## Point defects in crystals that contain tantalum: density of states near the Fermi level and maximum shift of a host atom

This table gives the density of states near the Fermi level and maximum shift of a host atom of 10 point defects in crystals that contain tantalum as calculated with PBEsol in VASP 6.6.1.

```
crystal	crystal structure	defect	DOS within 0.4 eV of the Fermi level (states/eV per atom)	max. shift of a host atom (Å)
TaPbS2	P6_3/mmc	Ta-on-Pb antisite, cell of 32 atoms	0.44	0.3
TiTa3Al2C2	P3m1	Al-on-Ta antisite (site 1 of 3), cell of 32 atoms	0.33	0.0
Ti3TaSi4	Pmmm	Ta-on-Si antisite (site 1 of 2), cell of 32 atoms	0.64	0.1
TaVN	P4/nmm	N interstitial, cell of 25 atoms	0.44	0.3
TiTaAl6	Cmmm	Ti-on-Ta antisite, cell of 32 atoms	0.35	0.0
TaSi4C5	P3m1	C-on-Si antisite (site 3 of 4), cell of 40 atoms	0.19	0.3
TaNbC2	P-3m1	Ta vacancy, cell of 31 atoms	0.32	0.2
TaAl	P4/mmm	Al-on-Ta antisite, cell of 32 atoms	0.45	0.1
TaNbN	P3m1	H interstitial, cell of 28 atoms	0.40	0.0
Ti2TaAl5	P4/mmm	Ta-on-Ti antisite (next to 12 Al), cell of 32 atoms	0.50	0.0
```

For this set of crystals, knowing the maximum shift of a host atom says little about the density of states near the Fermi level. Of all crystals in the table, the Ta-on-Si antisite in Ti3TaSi4 has the highest density of states near the Fermi level, at 0.64 states/eV per atom, and the C-on-Si antisite in TaSi4C5 the lowest, at 0.19 states/eV per atom. Splitting the table into the 3 crystals that contain carbon and the rest gives mean density of states near the Fermi level values of 0.28 states/eV per atom and 0.46 states/eV per atom.